Values of heat capacity at 300 K, linear thermal expansion coefficient at 300 K and maximum zone-centre phonon frequency without LO shift for 12 crystals that contain selenium follow. They were calculated with PET-OMAD-S in UPET. The mean atomic mass requires no calculation, only the formula.

| crystal | isobaric heat capacity at 300 K (J/(K·mol of atoms)) | mean atomic mass (u) | linear thermal expansion at 300 K (×10⁻⁶/K) | max. phonon at Γ, no LO shift (cm⁻¹) |
|---|---|---|---|---|
| MgZnSeS (R3m) | 22.94 | 50 | 7 | 345.53 |
| FeSeS (Pmn2_1) | 21.87 | 56 | 9 | 399.30 |
| BPSe4 (I-4) | 21.48 | 60 | 6 | 604.22 |
| ZnCdSeS (R3m) | 23.58 | 72 | 7 | 275.72 |
| CuSe2 (Pa-3) | 24.41 | 74 | 12 | 243.22 |
| LuBSe3 (R-3c) | 22.36 | 85 | 15 | 727.66 |
| CdSnSe2 (R-3m) | 25.48 | 97 | 21 | 148.04 |
| CsInSe2 (I4/mcm) | 24.99 | 101 | 27 | 224.67 |
| Ba5Se4S (Immm) | 24.91 | 103 | 15 | 188.24 |
| MgPbTeSe (R3m) | 25.01 | 110 | 18 | 198.50 |
| Cd4Te3Se (P-43m) | 24.32 | 114 | 4 | 164.51 |
| KAu3Se2 (P-3m1) | 24.93 | 131 | 35 | 247.64 |

The maximum zone-centre phonon frequency without LO shift ranges from 148.04 cm⁻¹ for CdSnSe2 to 727.66 cm⁻¹ for LuBSe3. Crystals with a higher heat capacity at 300 K mostly have a lower maximum zone-centre phonon frequency without LO shift. Compared with Cd4Te3Se, CsInSe2 has the higher heat capacity at 300 K (24.99 J/(K·mol of atoms) against 24.32 J/(K·mol of atoms)), yet its maximum zone-centre phonon frequency without LO shift of 224.67 cm⁻¹ is higher than the 164.51 cm⁻¹ of Cd4Te3Se. The 3 crystals that contain cadmium have a mean maximum zone-centre phonon frequency without LO shift of 196.09 cm⁻¹, the others one of 353.22 cm⁻¹.